Densities of states near the Fermi level of crystals of space group P-3m1

We ran PBE+D3(BJ) calculations in the unnamed plane-wave code on 9 crystals of space group P-3m1, and the table shows the resulting densities of states near the Fermi level. While the other values are calculated, the mean atomic mass is read off from the composition given by the formula.

| crystal | DOS within 0.2 eV of the Fermi level (states/eV per atom) | mean atomic mass (u) |
|---|---|---|
| PtSnSe4 | 0.164 | 105 |
| ZrPtSe4 | 0.173 | 100 |
| AlBP2 | 0.300 | 25 |
| PtP2 | 0.349 | 86 |
| HfTiTe4 | 0.393 | 123 |
| PtAs2 | 0.412 | 115 |
| VSnSe4 | 0.432 | 81 |
| PtSb2 | 0.508 | 146 |
| Ti3Te2O4 | 0.538 | 51 |

We could not find any clear connection between the density of states near the Fermi level and the mean atomic mass in these crystals. A clean trend appears in the series PtP2 0.349 states/eV per atom, PtAs2 0.412 states/eV per atom, PtSb2 0.508 states/eV per atom: as one element is exchanged for the next one down its group, the density of states near the Fermi level goes up at each step. The 3 crystals that contain selenium have a mean density of states near the Fermi level of 0.256 states/eV per atom, while the others average 0.417 states/eV per atom.